Minimum direct gaps for a set of crystals of three elements

For this part of the work we calculated the minimum direct gaps of 13 crystals of three elements, using evGW0@r2SCAN as implemented in VASP, and the results are collected in the table below. Structural relaxation had already been carried out with r2SCAN before these values were calculated. The mean atomic mass in the table is not a result of the calculations but follows directly from the formula.

```
crystal          structure  minimum direct gap (eV)  mean atomic mass (u)
IrSbSe               P2_13                     1.78                130.98
AsNO                    Cc                     5.84                 34.98
CaTiO3                 R3c                     5.15                 27.19
PbTiO3    cubic perovskite                     3.32                 60.61
ZrHf3O8               Cmmm                     5.22                 62.89
MgAl2Se4             I-42m                     3.91                 56.31
ZnCd3Se4              P3m1                     1.69                 89.81
MgCN2                 R-3m                     7.02                 16.08
Rb2PtCl6             Fm-3m                     4.81                 64.30
CaWO4               I4_1/a                     6.63                 47.99
PtSnS4                Imma                     2.06                 73.67
TiInAu        half-Heusler                     1.43                119.89
V2MoO8                Cmm2                     2.93                 29.62
```

Looking across the table, the minimum direct gap and the mean atomic mass mostly move in opposite directions, so that a larger minimum direct gap usually comes with a lower mean atomic mass. Against this trend, ZrHf3O8 combines a larger minimum direct gap than V2MoO8 (5.22 eV versus 2.93 eV) with a mean atomic mass that is higher (62.89 u versus 29.62 u). The minimum direct gap ranges from 1.43 eV for TiInAu up to 7.02 eV for MgCN2. On average, the minimum direct gap is 2.46 eV among the 3 crystals that contain selenium, compared with 4.44 eV among the rest of the table.